**Summary of computed maximum atomic spin moment and density of states near the Fermi level for point defects in crystals that contain iron**

Calculations with PBE, carried out in Quantum ESPRESSO 7.5, gave the maximum atomic spin moment and density of states near the Fermi level of 9 point defects in crystals that contain iron shown in the table.

| crystal | crystal structure | defect | max. spin moment of an atom (μB) | DOS within 0.4 eV of the Fermi level (states/eV per atom) |
|---|---|---|---|---|
| SrFeO2 | P4/mmm | 25% P | 2.42 | 0.545 |
| FeCoSi | P-3m1 | 25% Ga, −1.2% biaxial strain in the (0001) plane | 2.79 | 0.604 |
| Fe7Co | Im-3m | Fe vacancy (next to 8 Fe), cell of 31 atoms | 2.68 | 0.782 |
| FePt | P4/mmm | 25% Au, +1.6% biaxial strain in the (001) plane | 3.06 | 0.784 |
| FeNi3 | Cu3Au type | Cu-doped, cell of 32 atoms | 2.94 | 0.837 |
| HfFe2 | cubic Laves | 25% Mn | 1.92 | 0.850 |
| Fe | bcc | Pt-doped, cell of 32 atoms | 2.46 | 0.877 |
| FePd | R-3m | Ni-doped, cell of 32 atoms | 2.98 | 0.959 |
| Fe3Re | P6_3/mmc | Mo-doped, cell of 24 atoms | 0.04 | 1.077 |

The density of states near the Fermi level ranged from 0.545 states/eV per atom for SrFeO2 with 25% P to 1.077 states/eV per atom for Mo-doped Fe3Re. No clear relation between the density of states near the Fermi level and the maximum atomic spin moment was found in this table.